Crystals that contain oxygen: computed density of states near the Fermi level and maximum atomic spin moment

The following density of states near the Fermi level and maximum atomic spin moment of 11 crystals that contain oxygen were calculated with SIESTA 5.4.2 at the BLYP level. The geometries were relaxed with PBE prior to these calculations. Unlike the other columns, the mean atomic mass follows directly from the formula.

| crystal | structure | DOS within 0.2 eV of the Fermi level (states/eV per atom) | max. spin moment of an atom (μB) | mean atomic mass (u) |
|---|---|---|---|---|
| VPbSO2 | P4/mmm | 0.292 | 1.1 | 64.4 |
| SrMgVO4 | I4mm | 0.324 | 0.8 | 32.4 |
| NaMn2HO5 | Cm | 0.234 | 2.8 | 23.8 |
| ZnCuO2 | Cm | 0.804 | 0.0 | 40.2 |
| V3AlO6 | R3 | 0.680 | 1.9 | 27.6 |
| TiVO4 | Cmmm | 0.495 | 0.9 | 27.1 |
| Zn4CuO5 | R3m | 0.353 | 0.0 | 40.5 |
| TaVO4 | Cmmm | 0.504 | 1.7 | 49.3 |
| HfVO4 | Cmmm | 0.467 | 1.0 | 48.9 |
| SrVZnO4 | I4mm | 0.503 | 0.7 | 38.3 |
| VWO4 | Cmmm | 0.442 | 1.6 | 49.8 |

The density of states near the Fermi level ranges from 0.234 states/eV per atom for NaMn2HO5 to 0.804 states/eV per atom for ZnCuO2. In this set, maximum atomic spin moments and densities of states near the Fermi level vary without any clear connection.